## Calculated effective hole masses for crystals that contain aluminium

The effective hole masses in the following table were computed in VASP with PBE+D3(BJ), for 11 crystals that contain aluminium. The mean atomic mass needs no calculation of this kind, since it follows from the formula of each crystal.

```
crystal,mean atomic mass (u),hole mass (mₑ)
AlIn3Se4 (P3m1),85.92,0.209
AlGa2InSe4 (P3m1),74.64,0.281
Al2In2Se3S (P3m1),69.07,0.336
AlGa3Te2SeS (P3m1),75.30,0.349
AlGaInSe2S (Cm),66.92,0.352
ScAlTeSe2 (R3m),71.50,0.396
AlGaIn4Se3S3 (Cm),74.09,0.428
Al8Se5S3 (P3m1),44.18,0.488
Al2SeS (R3m),41.25,0.508
AlGa2InS4 (P3m1),51.19,0.556
Al2AsPSe4S4 (P2),50.33,0.908
```

As a rule, a larger effective hole mass goes with a lower mean atomic mass in this table, with some exceptions. Compare AlGaIn4Se3S3 and Al2In2Se3S: the effective hole mass is larger for AlGaIn4Se3S3 (0.428 mₑ, against 0.336 mₑ), but the mean atomic mass is higher (74.09 u, against 69.07 u). For the 8 crystals that contain sulfur, the average effective hole mass is 0.491 mₑ. For all the others it is 0.295 mₑ.